### Calculated outward shift of the neighbours, defect formation energy, maximum shift of a host atom and maximum gap near the Fermi level of point defects in crystals that contain tellurium

The values in this table come from r2SCAN+rVV10 calculations in the unnamed plane-wave code and cover the outward shift of the neighbours, defect formation energy, maximum shift of a host atom and maximum gap near the Fermi level of 15 point defects in crystals that contain tellurium.

```
crystal,crystal structure,defect,mean outward shift of neighbours (Å),defect formation energy (eV),max. shift of a host atom (Å),max. gap near the Fermi level (eV)
Zn3Te2Se,I-4m2,"Te vacancy, cell of 29 atoms",-0.203,3.296,0.87,1.75
WMo3Te7Se,P3m1,"Te vacancy (site 7 of 7), cell of 35 atoms",-0.233,2.841,0.27,0.42
GaInTeSe,–,"In vacancy, sheet, cell of 35 atoms",-0.831,2.554,1.52,0.51
W2Mo2Te5Se2S,Cm,"Te vacancy (site 5 of 5), cell of 23 atoms",-0.113,2.459,0.17,0.41
Tl2HgSiTe4,I-42m,"Si vacancy, cell of 31 atoms",0.547,2.207,0.87,0.61
MgPbTeSe,R3m,"Te-on-Pb antisite, cell of 28 atoms",0.045,2.183,0.44,0.63
In4TeSeS2,P3m1,"Te vacancy, cell of 31 atoms",-0.329,1.591,0.35,0.64
GeSb4Te7,P-3m1,"Sb vacancy (site 2 of 2), cell of 35 atoms",0.027,1.380,0.24,0.43
GeBi2Te4,R3m,"Ge vacancy, cell of 27 atoms",-0.011,1.014,0.27,0.45
Ga2In2TeSe3,Cm,"In-on-Ga antisite (next to 1 Ga and 3 Se), +1% biaxial strain in the (100) plane, cell of 32 atoms",0.161,-0.173,0.17,0.62
SnPb5Te4S2,Pm,"S-on-Te antisite (site 1 of 4), cell of 24 atoms",-0.139,-0.345,0.23,0.52
Ge4SnTe4Se,R3m,"Sn-on-Ge antisite (site 1 of 4), cell of 30 atoms",0.083,-0.413,0.12,0.62
ZrPtTeS3,P3m1,"S-on-Te antisite, cell of 24 atoms",-0.051,-0.435,0.15,0.40
WMoTe2Se2,P3m1,"Mo-on-W antisite (site 1 of 2), cell of 36 atoms",0.000,-0.580,0.01,0.56
W4Te7Se,Cm,"Se-on-Te antisite (site 3 of 7), cell of 24 atoms",-0.055,-0.620,0.06,0.86
```

The defect formation energy ranges from -0.620 eV for the Se-on-Te antisite in W4Te7Se to 3.296 eV for the Te vacancy in Zn3Te2Se. Crystals with a higher defect formation energy mostly have a larger maximum shift of a host atom as well. The Te vacancy in W2Mo2Te5Se2S departs from this tendency: its defect formation energy is higher than that of the Ge vacancy in GeBi2Te4 (2.459 eV against 1.014 eV), yet its maximum shift of a host atom is smaller (0.17 Å against 0.27 Å). Each defect is neutral, and its energy is given for exchange of atoms with the pure elements.